**A table of band gap, lattice parameter a and density for crystals of space group P-3m1 that contain bismuth**

Calculated band gap, lattice parameter a and density are given for 8 crystals of space group P-3m1 that contain bismuth, using r2SCAN+rVV10 as implemented in VASP 6.6.1.

```
crystal    band gap (eV)   a (Å)  density (g/cm³)
Bi4SeS               0.0  4.1659            8.728
GeBi4Te6S            0.6  4.3060            7.316
Ge2Bi2Se5            0.6  4.0615            6.819
Pb2Bi2Se5            0.7  4.2231            7.820
Ge2Bi2Te5            0.8  4.3047            7.111
GeBi4Te7             0.8  4.3636            7.426
BaMg2Bi2             1.0  4.8649            5.909
LaAl2BiO6            2.5  3.6080            6.315
```

In this set, lattice parameter a and band gap appear unrelated.